Calculated values of the effective hole mass and density are reported for 17 crystals that contain oxygen. VASP was used throughout, with PBE as the method.

```
crystal,structure,hole mass (mₑ),density (g/cm³)
LuTlO2,R-3m,0.55,10.240
LuTaPb2O6,R3,1.12,9.151
LuFeBi2O6,R3,2.97,8.719
La2SnPbO6,I4/m,0.82,7.288
ScTaO4,Pc,2.62,7.188
LaYNb2O8,P2,1.97,5.663
Sr2TiSnO6,P4/m,1.13,5.586
LiTiSnSbO6,R3,1.37,5.345
NbBO4,I4_1/amd,1.90,5.121
Cu4SO,P-43m,0.46,5.088
SrScGaO4,I4mm,1.65,4.980
MgZn4O5,Cm,0.54,4.921
Nb2O5,Cm,2.03,4.803
Sc4Se3O3,P2/m,1.01,4.010
Na6AgAuO4,Cmmm,4.48,3.762
Na2AlGaO4,P-3m1,1.34,3.533
Na2LiC3N3O3,Cm,2.56,1.778
```

Of all entries, LuTlO2 shows the highest density (10.240 g/cm³) and Na2LiC3N3O3 the lowest (1.778 g/cm³). Within this set, the effective hole mass and the density appear to be unrelated. A mean density of 9.370 g/cm³ is obtained for the 3 crystals that contain lutetium, and one of 4.933 g/cm³ for the remaining crystals.

The volumes obtained with PBE are usually slightly overestimated, and the densities are therefore slightly underestimated.